We look at 12 crystals that contain ruthenium. The table gives their transverse speed of sound, maximum zone-centre phonon frequency without LO shift, elastic constant C12 and shear modulus. The values were calculated in UPET with PET-OMat-S.

```
crystal              transverse speed of sound (km/s)  max. phonon at Γ, no LO shift (cm⁻¹)  C12 (GPa)  shear modulus (GPa)
NiCu2Ru (P4/mmm)                                 2.33                                248.59        160                52.70
Ru4AsP (P4mm)                                    2.84                                444.48        155                79.57
RuBiO3 (R3c)                                     2.37                                527.06        173                54.12
PtRu4 (I4/mmm)                                   3.22                                234.27         81               145.39
FeRu6Sb (P4/mmm)                                 2.94                                222.10        155                99.18
Ru4Ge3Sn (R3)                                    2.51                                267.52        118                62.88
HfTiRu4Si4 (P4/mmm)                              2.71                                508.55        140                58.81
Al2NiRu (P4/mmm)                                 3.75                                379.03        124                96.65
AgRu3 (Cu3Au type)                               2.91                                214.71        186                98.89
Al3NiCuRu (P4mm)                                 3.43                                382.64        118                76.44
RuW (P4/mmm)                                     2.81                                198.68        135               124.42
CoIr2Ru3 (P-3m1)                                 3.44                                242.08        166               178.76
```

Of all the crystals, CoIr2Ru3 has the highest shear modulus. It is 178.76 GPa. At the other end stands NiCu2Ru, with 52.70 GPa. Crystals with a higher transverse speed of sound mostly have a higher shear modulus as well.

Not every pair follows the trend. Take Al3NiCuRu and RuW, with a transverse speed of sound of 3.43 km/s and 2.81 km/s. The shear modulus values are 76.44 GPa and 124.42 GPa. So the shear modulus of Al3NiCuRu is lower, against the trend. Compare Al2NiRu and PtRu4 as well. The transverse speed of sound is 3.75 km/s for Al2NiRu and 3.22 km/s for PtRu4. The higher transverse speed of sound thus belongs to Al2NiRu. Even so, the shear modulus of Al2NiRu (96.65 GPa) is lower than that of PtRu4 (145.39 GPa). Al3NiCuRu and CoIr2Ru3 are almost alike in transverse speed of sound, with 3.43 km/s and 3.44 km/s. In shear modulus they are clearly apart, with 76.44 GPa and 178.76 GPa.